Table of distance to the site's neighbours and change in volume per atom for indium-doped crystals

The following distance to the site's neighbours and change in volume per atom of 9 indium-doped crystals come from calculations I ran in SIESTA 5.4.2 with LDA.

```
crystal    crystal structure                                                                defect  mean distance to neighbours (Å)  change in volume (%)
HfSnO4                Pmn2_1                                            In-doped, cell of 24 atoms                             2.14                   1.3
NbWSe4                 P-6m2                                            In-doped, cell of 24 atoms                             2.69                   3.4
Cd2SeS                  P3m1  In-doped, −2.4% biaxial strain in the (0001) plane, cell of 36 atoms                             2.62                   0.9
ZnCd3Se4               P-43m                                            In-doped, cell of 32 atoms                             2.65                   2.6
CdP2                  Pna2_1                                            In-doped, cell of 24 atoms                             2.57                   0.8
CdPbI4                  P3m1                                            In-doped, cell of 24 atoms                             3.10                   1.1
HgCdTe2                  R3m                                            In-doped, cell of 28 atoms                             2.86                   1.0
TiPtS4                 P-3m1                                            In-doped, cell of 24 atoms                             2.57                   1.4
MgZn2CdS4               Amm2                                            In-doped, cell of 32 atoms                             2.61                   1.8
```

I find the largest value of change in volume per atom for In-doped NbWSe4, 3.4 %, and the smallest for In-doped CdP2, 0.8 %. I see no clear relation between distance to the site's neighbours and change in volume per atom in this table.